This table lists the density, density of states near the Fermi level and volume per atom of 11 crystals of space group P6/mmm, calculated with rSCAN in VASP. Unlike the other columns, the mean atomic mass is simply worked out from each formula.

```
crystal  density (g/cm³)  mean atomic mass (u)  DOS within 0.2 eV of the Fermi level (states/eV per atom)  volume per atom (Å³)
YGa2                 6.1                    76                                                      0.361                 20.78
BaPt5               15.9                   185                                                      0.582                 19.43
YSi2                 4.2                    48                                                      0.550                 19.02
YP2                  4.5                    50                                                      0.364                 18.56
LaPd5               10.1                   112                                                      0.793                 18.42
FeSn                 8.0                    87                                                      0.481                 18.17
LaCo5                8.2                    72                                                      1.312                 14.56
YB2                  5.1                    37                                                      0.284                 12.07
ZrB2                 6.1                    38                                                      0.100                 10.24
NbB2                 6.9                    38                                                      0.328                  9.20
TiB2                 4.5                    23                                                      0.126                  8.50
```

On the whole, a higher mean atomic mass goes along with a higher density in this table. YSi2 and YB2 go against the trend. With 48 u against 37 u, YSi2 has the higher mean atomic mass, yet its density of 4.2 g/cm³ is lower than the 5.1 g/cm³ of YB2. The density of YSi2 is lower than that of YB2, even though its atoms are heavier. The reason is that they take up more room: 19.02 Å³ per atom against 12.07 Å³. Since density is the mean atomic mass divided by the volume per atom, the extra volume more than cancels the extra mass. The mean density is 5.0 g/cm³ across the 4 crystals that contain yttrium, compared with 8.5 g/cm³ across the others.